Below are 8 films that contain manganese. For each, mean nearest-neighbour distance, maximum atomic spin moment and surface energy were computed with PBEsol in VASP 6.6.1.

| crystal | crystal structure | film | mean nearest-neighbour distance (Å) | max. spin moment of an atom (μB) | surface energy (J/m²) |
|---|---|---|---|---|---|
| NaMnSb(100) | P4/nmm | 6.5 Å | 2.72 | 3.093 | 0.5 |
| MnPt3(111) | Cu3Au type | 8.9 Å | 2.70 | 3.906 | 2.0 |
| MnCoSn2(110) | Heusler | 6.7 Å | 2.68 | 3.519 | 0.5 |
| MnCu2Sn(001) | Cmcm | 6.5 Å | 2.63 | 3.714 | 1.2 |
| MnPtSb(110) | half-Heusler | 8.7 Å | 2.59 | 3.912 | 1.2 |
| MnCoGe2(100) | C2/m | 5.5 Å | 2.40 | 3.254 | 1.9 |
| Mn2CoNi(110) | P4/mmm | 4.0 Å | 2.37 | 3.313 | 2.4 |
| Mn2CoNiP2(100) | Pmn2_1 | 3.4 Å | 2.26 | 3.096 | 2.2 |

At the top for mean nearest-neighbour distance stands NaMnSb(100), with 2.72 Å. At the bottom stands Mn2CoNiP2(100), with 2.26 Å. Crystals with a larger mean nearest-neighbour distance tend to have a lower surface energy. One exception is MnPt3(111). Its mean nearest-neighbour distance is larger than that of MnPtSb(110), 2.70 Å against 2.59 Å. Yet its surface energy is higher, 2.0 J/m² against 1.2 J/m².